Covered here: 8 point defects in crystals that contain tin, each with its change in volume per atom and distance to the site's neighbours as calculated by MACE-MPA-0 in MACE.

```
crystal	crystal structure	defect	change in volume (%)	mean distance to neighbours (Å)
Sr2HfSnO6	C2/m	16.7% F	10.5	2.3185
Si2GeSn	P3m1	12.5% In	2.9	2.7140
Sr2ZrSnO6	I4/m	Ba-doped, cell of 30 atoms	1.2	2.8350
TiCo2Sn	Heusler	25% Mo	0.3	2.6122
HfSnO4	Pmn2_1	6.25% N	0.2	2.0699
ZnSnO3	R3c	Ga-doped, cell of 40 atoms	0.1	1.9569
Au5Sn	R32	Cd-doped, cell of 24 atoms	-0.7	2.9718
SnC	R3m	4.76% Ga	-1.3	2.1207
```

Sr2HfSnO6 with 16.7% F has the largest change in volume per atom in the table, at 10.5 %, and SnC with 4.76% Ga the smallest, at -1.3 %. In this set, knowing the distance to the site's neighbours of a crystal says little about its change in volume per atom.